We calculated the elastic constant C33, density and elastic constant C11 for 9 crystals that contain tin, using PET-OMat-S in UPET, and collected the results in the table that follows.

```
crystal              C33 (GPa)  density (g/cm³)  C11 (GPa)
MgSnAs2 (R3m)               69              4.2         73
Si3Sn2C5 (P3m1)            408              5.0        338
MgSnTeC (R3m)              126              5.0         94
SrFe2SnO6 (P4/mmm)         226              5.8        207
Ti2SnBrN3 (P4/mmm)         262              5.9        329
CuAg3Sn4 (P-3m1)            85              7.8         65
Mn4Sn2CN (P-3m1)           226              8.0        223
Mn3Fe3Sn2N2 (P-4m2)        160              8.2        164
Au3PdSn (P3m1)             151             13.4        112
```

Au3PdSn comes out with the highest density in the table, 13.4 g/cm³, while MgSnAs2 has the lowest, 4.2 g/cm³. Knowing the elastic constant C33 of a crystal here doesn't tell you much about its density, since the two aren't related in any obvious way.